## Table: mean nearest-neighbour distance, density and band gap for crystals of three elements

For this entry we calculated the mean nearest-neighbour distance, density and band gap of 9 crystals of three elements, using TPSSh as implemented in VASP. The mean atomic mass column is taken from the formula, not from any of the runs.

```
crystal,mean nearest-neighbour distance (Å),mean atomic mass (u),density (g/cm³),band gap (eV)
SiC2N4 (Pn-3m),1.2708,15,1.2,5.3
GaAgO2 (R-3m),2.0254,52,7.2,1.5
NaNbO3 (P4mm),2.0433,33,4.4,2.6
KNbO3 (P4mm),2.1006,36,4.6,2.4
CsNbO3 (P4mm),2.1170,55,5.0,2.5
GeSnS4 (I-4),2.2542,53,3.3,3.1
ZnHgSe2 (Cm),2.5245,106,6.7,0.7
GaAgTe2 (I-42d),2.6844,108,5.8,1.0
NaGaTe2 (I-42d),2.7561,87,4.2,2.2
```

Crystals with a larger mean nearest-neighbour distance tend to have a higher mean atomic mass as well, though this is a tendency and not a strict rule. Take NaNbO3 (mean nearest-neighbour distance 2.0433 Å, mean atomic mass 33 u) and GaAgO2 (mean nearest-neighbour distance 2.0254 Å, mean atomic mass 52 u). The first has the larger mean nearest-neighbour distance, but its mean atomic mass is lower, which goes against the trend. Of all the entries, NaGaTe2 has the largest mean nearest-neighbour distance, at 2.7561 Å, and SiC2N4 has the smallest, at 1.2708 Å.